# Maximum shift of a host atom and defect formation energy of selected point defects in crystals that contain sodium

The table lists the maximum shift of a host atom and defect formation energy of 9 point defects in crystals that contain sodium, calculated at the PBEsol level with VASP 6.6.1.

| crystal | crystal structure | defect | max. shift of a host atom (Å) | defect formation energy (eV) |
|---|---|---|---|---|
| NaMg4Sc | F-43m | Sc-on-Na antisite, cell of 24 atoms | 0.152 | -0.80 |
| KNaI2 | R-3m | K-on-Na antisite, cell of 28 atoms | 0.161 | -0.35 |
| NaFeAs | P4/nmm | H interstitial, cell of 25 atoms | 0.190 | 0.28 |
| NaF | rock salt | Na vacancy, cell of 31 atoms | 0.126 | 0.76 |
| Na4SnO3 | Cc | Na vacancy (site 4 of 4), cell of 31 atoms | 0.312 | 2.08 |
| KNa4Cl5 | Immm | H interstitial, cell of 31 atoms | 0.128 | 2.32 |
| Cs2NaBiF6 | P4/mmm | Bi interstitial, cell of 31 atoms | 0.581 | 4.78 |
| Cs2NaAlCl6 | Fm-3m | Cs vacancy, cell of 29 atoms | 0.102 | 5.46 |
| NaTaGeO5 | C2/c | Ta vacancy, cell of 31 atoms | 0.655 | 18.87 |

A comparison of the defect formation energy with the maximum shift of a host atom yields no discernible pattern across this set. Of all entries, the Ta vacancy in NaTaGeO5 shows the largest maximum shift of a host atom, 0.655 Å, whereas the maximum shift of a host atom of the Cs vacancy in Cs2NaAlCl6, 0.102 Å, is the smallest. Only neutral defects are treated, and the energies are referenced to the pure elements as the source and sink of exchanged atoms.